Below are formation energy and mean nearest-neighbour distance of 12 crystals that contain titanium. All values come from LDA calculations in CP2K 2026.2.

\begin{tabular}{lrr}
\hline
crystal & formation energy (eV/atom) & mean nearest-neighbour distance (Å) \\
\hline
CdTiO3 (Imma) & -2.517 & 1.9870 \\
ZrTiAl4O10 (Amm2) & -3.399 & 1.8542 \\
LaTiO3 (cubic perovskite) & -3.558 & 2.1003 \\
PbTiO3 (R3m) & -2.585 & 1.9727 \\
TiHS2 (Cmcm) & -1.185 & 1.9912 \\
TiMoTeSe2S (Pm) & -0.822 & 2.5013 \\
Sc3Ti2N3O4 (I-4m2) & -2.582 & 1.9543 \\
Ti4GeC2 (R3m) & -0.301 & 2.1876 \\
TiO2 (Pbca) & -3.404 & 1.8632 \\
TiMoS4 (Cm) & -1.194 & 2.3789 \\
ZrTiN2 (C2/m) & -2.211 & 2.1322 \\
TiSn2S6 (C2/m) & -0.778 & 2.4732 \\
\hline
\end{tabular}

The largest mean nearest-neighbour distance is found for TiMoTeSe2S and the smallest mean nearest-neighbour distance for ZrTiAl4O10, at 2.5013 Å and 1.8542 Å. In most cases, the formation energy increases as the mean nearest-neighbour distance does.

LaTiO3 departs from this. Its mean nearest-neighbour distance is larger than that of Sc3Ti2N3O4 (2.1003 Å against 1.9543 Å), yet its formation energy is lower (-3.558 eV/atom against -2.582 eV/atom). The mean nearest-neighbour distance is larger for TiMoTeSe2S (2.5013 Å) than for Ti4GeC2 (2.1876 Å), but the formation energy is lower for TiMoTeSe2S (-0.822 eV/atom) than for Ti4GeC2 (-0.301 eV/atom), so this pair is another exception. CdTiO3 and TiHS2 match closely in mean nearest-neighbour distance, at 1.9870 Å and 1.9912 Å, while their formation energy values, -2.517 eV/atom and -1.185 eV/atom, are clearly apart.